### Table of distance to the site's neighbours and change in volume per atom for point defects in crystals that contain oxygen

Each of the 11 point defects in crystals that contain oxygen in the table has its distance to the site's neighbours and change in volume per atom from a calculation with SevenNet-0, run in SevenNet 0.13.0.

| crystal | crystal structure | defect | mean distance to neighbours (Å) | change in volume (%) |
|---|---|---|---|---|
| Cs4AgAu3O4 | Fmm2 | Co-doped, cell of 36 atoms | 1.7988 | −1.1 |
| Sr2RuSnO6 | I4/m | V-doped, cell of 40 atoms | 1.9916 | −0.7 |
| RuO2 | Pa-3 | H-doped, cell of 24 atoms | 2.0450 | 0.2 |
| SrTiO3 | cubic perovskite | K-doped, cell of 35 atoms | 2.8481 | 0.3 |
| Sr2HfRuO6 | I4/m | 16.7% N | 2.0215 | 1.1 |
| AlCuO2 | R-3m | Ge-doped, cell of 28 atoms | 1.9290 | 1.2 |
| Hf2SiSnO8 | I-4m2 | Sb-doped, cell of 48 atoms | 1.8930 | 2.0 |
| ZnBe3O4 | Amm2 | F-doped, cell of 32 atoms | 2.0905 | 2.5 |
| AlGaCu2O4 | P-3m1 | Sn-doped, cell of 32 atoms | 2.0769 | 2.8 |
| SiO2 | C2/c | Al-doped, cell of 24 atoms | 1.7525 | 4.2 |
| Hf2CO | R-3m | 14.3% S | 2.4649 | 4.3 |

Hf2CO with 14.3% S has the largest change in volume per atom in the table, 4.3 %, and Co-doped Cs4AgAu3O4 has the smallest, at −1.1 %. The distance to the site's neighbours does not follow the change in volume per atom in any clear way within this set. Averaged over the 3 crystals that contain ruthenium, the change in volume per atom is 0.2 %. For the remaining crystals it is 2.0 %.